# Elastic constant C11, mean nearest-neighbour distance and longitudinal speed of sound in crystals that contain titanium

The table lists the elastic constant C11, mean nearest-neighbour distance and longitudinal speed of sound of 11 crystals that contain titanium, calculated with PBEsol in GPAW 26.7.0.

| crystal | C11 (GPa) | mean nearest-neighbour distance (Å) | longitudinal speed of sound (km/s) |
|---|---|---|---|
| Ti2AlB (P6_3/mmc) | 210.1 | 2.356 | 7.606 |
| TiPdSi (half-Heusler) | 213.3 | 2.518 | 6.306 |
| TiTaGe2 (P4mm) | 220.0 | 2.649 | 5.236 |
| TiMo (CsCl type) | 238.3 | 2.709 | 5.155 |
| Ca2ZrTiO6 (P4mm) | 247.6 | 1.996 | 6.582 |
| HfTiB2 (P4/mmm) | 292.1 | 2.328 | 6.049 |
| TiCo3 (Cu3Au type) | 342.4 | 2.514 | 6.959 |
| TiO2 (I4_1/amd) | 359.7 | 1.932 | 8.316 |
| TiVB2 (P4/mmm) | 360.6 | 2.180 | 8.818 |
| Ti2CO (R-3m) | 444.5 | 2.112 | 9.160 |
| TiRu2Mo (P4/mmm) | 446.5 | 2.619 | 6.415 |

For the majority of entries, a higher longitudinal speed of sound is accompanied by a smaller mean nearest-neighbour distance. The tendency does not hold for Ti2AlB relative to Ca2ZrTiO6: with 7.606 km/s against 6.582 km/s, Ti2AlB has the higher longitudinal speed of sound, but its mean nearest-neighbour distance of 2.356 Å is larger than that of Ca2ZrTiO6, 1.996 Å.